### Density, volume per atom and formation energy, calculated for crystals of space group P4/mmm that contain sulfur

Using LDA in VASP 6.6.1, the density, volume per atom and formation energy were calculated for 8 crystals of space group P4/mmm that contain sulfur, and the results are tabulated below. Mean atomic masses are given for reference and follow from the formulae.

```
crystal       density (g/cm³)  volume per atom (Å³)  mean atomic mass (u)  formation energy (eV/atom)
SrCoSO2                 5.277                 13.25                 42.12                       -1.45
BaNbSO2                 5.989                 16.32                 58.86                       -2.56
Ge2SeS                  5.347                 19.90                 64.07                       -0.27
Sn2SeS                  5.912                 24.47                 87.11                       -0.47
SnPbSeS                 7.138                 25.41                109.24                       -0.51
InHgS                   7.370                 26.10                115.82                        0.07
Pb2SeS                  8.261                 26.41                131.36                       -0.56
Sn2Pb2Te2SeS            7.348                 28.76                127.26                       -0.34
```

Values of volume per atom range from 13.25 Å³ for SrCoSO2 to 28.76 Å³ for Sn2Pb2Te2SeS. The volume per atom and the mean atomic mass broadly move together: crystals with a larger volume per atom generally have a higher mean atomic mass. For Sn2Pb2Te2SeS and Pb2SeS the order is different: Sn2Pb2Te2SeS has the larger volume per atom (28.76 Å³ versus 26.41 Å³), while its mean atomic mass (127.26 u) is lower than that of Pb2SeS (131.36 u). Down one group of the periodic table, the volume per atom increases step by step: Ge2SeS 19.90 Å³, Sn2SeS 24.47 Å³, Pb2SeS 26.41 Å³.